**Minimum direct gaps for a set of crystals that contain aluminium**

We calculated the minimum direct gaps for 7 crystals that contain aluminium and collected the results in the table below. The method was PBE0, and the program was VASP. As a first step, done beforehand, the crystal structures had been relaxed with PBEsol. The mean atomic mass depended only on the formula, so it was not part of the calculated results.

```
crystal          minimum direct gap (eV)  mean atomic mass (u)
ScAlGa2O6 (R3)                       6.7                    31
GaAlN2 (P-6m2)                       3.9                    31
GaAlP2 (P-4m2)                       3.1                    40
LaAlO3 (R-3c)                        6.3                    43
GaAlAs2 (P-4m2)                      2.6                    62
Al2SbAs (P-4m2)                      2.1                    63
GaAlSb2 (P-4m2)                      1.9                    85
```

- Next we compared the mean atomic mass with the minimum direct gap. Crystals with a higher mean atomic mass mostly had a smaller minimum direct gap, though not in every case.
- The trend breaks for LaAlO3 and GaAlN2. Although the mean atomic mass of LaAlO3 is higher (43 u, compared with 31 u for GaAlN2), the minimum direct gap of LaAlO3 is larger (6.3 eV, compared with 3.9 eV).
- Of all the crystals, ScAlGa2O6 had the largest minimum direct gap (6.7 eV), while GaAlSb2 had the smallest (1.9 eV).